The table lists the band gaps of 18 crystals that contain potassium, calculated with HSE06@PBE in GPAW 26.7.0. Structural relaxation preceded these calculations and was carried out with PBEsol. The mean atomic mass in the table is taken from the chemical formula, not from the calculations.

| crystal | structure | mean atomic mass (u) | band gap (eV) |
|---|---|---|---|
| KHF2 | R-3m | 19.53 | 8.844 |
| K2GeF6 | P-3m1 | 29.42 | 8.488 |
| K4ClF3 | Pm-3m | 31.10 | 7.473 |
| KLi4NbO5 | P-1 | 21.80 | 6.050 |
| K2MgH2F2 | I4/mmm | 20.36 | 5.952 |
| KAlMo2O8 | P-3m1 | 32.16 | 5.746 |
| KBr | CsCl type | 59.50 | 5.229 |
| K4SiSnO6 | P2_1/m | 33.27 | 4.404 |
| K4Li4SeS3 | I4mm | 29.94 | 4.060 |
| CsKSnCl6 | P4_2/mmc | 55.94 | 3.863 |
| KH2Br2ClO | Pc | 36.05 | 3.505 |
| KS | P-62m | 35.58 | 2.584 |
| CsKS3 | Cmc2_1 | 53.64 | 2.484 |
| K5AgSe3 | P-62m | 60.03 | 1.911 |
| K5AgTe3 | P-62m | 76.24 | 1.889 |
| KPbIBrCl | Pmmm | 97.71 | 1.828 |
| CsKAgBiI2Br4 | I-4m2 | 106.23 | 1.642 |
| KLiNb2Se4 | P-3m1 | 68.47 | 1.032 |

Where the band gap is larger, the mean atomic mass is usually lower. KBr and KS run against this tendency: KBr has the larger band gap (5.229 eV against 2.584 eV), yet its mean atomic mass is higher (59.50 u against 35.58 u). The largest band gap in the table belongs to KHF2, at 8.844 eV. The smallest band gap belongs to KLiNb2Se4, at 1.032 eV.